For 13 crystals that contain sulfur, the volume per atom, density and band gap were calculated with r2SCAN. The calculations were run in the unnamed plane-wave code, and the results are collected in the table below.

| crystal | structure | volume per atom (Å³) | density (g/cm³) | band gap (eV) |
|---|---|---|---|---|
| ZrSeS | P3m1 | 25.3 | 4.4 | 1.0 |
| Cd3HgS4 | I-42m | 25.6 | 5.4 | 1.1 |
| ZnS | P6/mmm | 17.9 | 4.5 | 0.0 |
| SnSeS | P3m1 | 26.0 | 4.9 | 1.3 |
| Ge2TeS | R-3m | 23.1 | 5.5 | 0.3 |
| BaS | WC type | 32.8 | 4.3 | 2.4 |
| SrCuS2 | P4/nmm | 21.1 | 4.2 | 0.0 |
| TeS2 | Pnnm | 25.0 | 4.2 | 0.0 |
| CdS | P6_3/mmc | 24.2 | 5.0 | 1.5 |
| Ca3S | Cu3Au type | 30.5 | 2.1 | 0.0 |
| MoS2 | R-3m | 18.8 | 4.7 | 0.0 |
| Mg2SO | R-3m | 13.3 | 3.0 | 1.6 |
| PtS2 | Cm | 20.3 | 7.1 | 1.3 |

The volume per atom ranges from 13.3 Å³ for Mg2SO to 32.8 Å³ for BaS. The volume per atom does not follow the band gap in any evident way.